### Table of elastic constant C44, c-axis product of resistivity and mean free path and density for crystals of space group I4/mmm that contain palladium

For 6 crystals of space group I4/mmm that contain palladium, the table gives the elastic constant C44, c-axis product of resistivity and mean free path and density as calculated with PBEsol in VASP.

| crystal | C44 (GPa) | c-axis product of resistivity and mean free path (×10⁻¹⁶ Ω m²) | density (g/cm³) |
|---|---|---|---|
| Pd3Mo | 139.83 | 19.973 | 11.89 |
| Ta3Pd2 | 109.60 | 17.923 | 15.31 |
| Ti3Pd2 | 83.02 | 17.697 | 7.60 |
| V3Pd2 | 77.08 | 17.777 | 8.93 |
| LaPd2Ge2 | 50.05 | 8.640 | 8.71 |
| SrPd2Ge2 | 40.45 | 11.572 | 7.60 |

- In most cases, a crystal whose c-axis product of resistivity and mean free path is larger also has a higher elastic constant C44.
- An exception: V3Pd2, with a larger c-axis product of resistivity and mean free path than Ti3Pd2 (17.777 ×10⁻¹⁶ Ω m² against 17.697 ×10⁻¹⁶ Ω m²), has an elastic constant C44 of 77.08 GPa, which is lower than the 83.02 GPa of Ti3Pd2.
- The elastic constant C44 ranges from 40.45 GPa for SrPd2Ge2 to 139.83 GPa for Pd3Mo.